Table of defect formation energy, outward shift of the neighbours and maximum shift of a host atom for germanium vacancies in crystals that contain germanium

For 7 germanium vacancies in crystals that contain germanium, defect formation energy, outward shift of the neighbours and maximum shift of a host atom were calculated with PET-OMat-S in UPET 0.3.1 and are tabulated below.

| crystal | crystal structure | defect | defect formation energy (eV) | mean outward shift of neighbours (Å) | max. shift of a host atom (Å) |
|---|---|---|---|---|---|
| SiGeSnN4 | Cm | Ge vacancy (6-fold site), cell of 27 atoms | 5.817 | 0.10 | 0.28 |
| Nb3Ge | Pm-3n | Ge vacancy, cell of 31 atoms | 3.016 | −0.02 | 0.03 |
| Ge5SnN8 | Pm | Ge vacancy (site 1 of 5), cell of 27 atoms | 8.642 | −0.02 | 0.18 |
| Cd2GeSnO6 | R3 | Ge vacancy, cell of 39 atoms | 10.267 | 0.15 | 0.53 |
| SiGe15 | P3m1 | Ge vacancy (site 12 of 15), cell of 47 atoms | 2.391 | −0.29 | 0.32 |
| SiGe | Cm | Ge vacancy (site 6 of 6), cell of 23 atoms | 2.390 | −0.15 | 0.33 |
| GeO2 | P4_2/mnm | Ge vacancy, cell of 23 atoms | 10.979 | 0.07 | 0.10 |

With 0.53 Å, the Ge vacancy in Cd2GeSnO6 tops the table in maximum shift of a host atom. At the bottom is the Ge vacancy in Nb3Ge, with 0.03 Å. Sorting by the defect formation energy gives no clear trend in the maximum shift of a host atom. Defect energies are for neutral defects, with atoms exchanged with the pure elements.